# Effective electron mass and minimum direct gap across crystals of three elements

This table lists 15 crystals of three elements. For each one it gives the effective electron mass and minimum direct gap. All values were calculated with r2SCAN+D3(BJ) in VASP. Before these runs, the structures had already been relaxed, using PBE+D3(BJ).

| crystal | electron mass (mₑ) | minimum direct gap (eV) |
|---|---|---|
| Zn2AsI (R3m) | 0.146 | 0.792 |
| CdPTe3 (C2/m) | 0.348 | 0.792 |
| AlB5As6 (Amm2) | 0.175 | 0.940 |
| AlB5P6 (Amm2) | 0.202 | 1.092 |
| SiPbP2 (P3m1) | 0.324 | 1.099 |
| GaInS2 (R3m) | 0.187 | 1.374 |
| GaInS2 (P-6m2) | 0.188 | 1.465 |
| BiTeCl (P6_3mc) | 0.210 | 1.497 |
| ZnSnO2 (P4/nmm) | 0.379 | 1.642 |
| Mg3ZnO4 (P4mm) | 0.338 | 1.895 |
| AlGa5N6 (P-6m2) | 0.184 | 1.993 |
| La2SeS2 (P-3m1) | 0.731 | 2.306 |
| Cd2PbI6 (R3m) | 0.454 | 2.704 |
| As5P3O12 (P1) | 1.121 | 3.557 |
| ZnCdCl4 (C2/m) | 0.385 | 4.499 |

Now compare the effective electron mass with the minimum direct gap. A larger effective electron mass mostly comes with a larger minimum direct gap. The trend isn't perfect. Compare CdPTe3 with AlGa5N6. Effective electron mass: 0.348 mₑ and 0.184 mₑ. Minimum direct gap: 0.792 eV and 1.993 eV. So CdPTe3 has the larger effective electron mass, but its minimum direct gap is smaller. Average the effective electron mass over the 3 crystals that contain oxygen. You get 0.613 mₑ. Over the rest, 0.294 mₑ.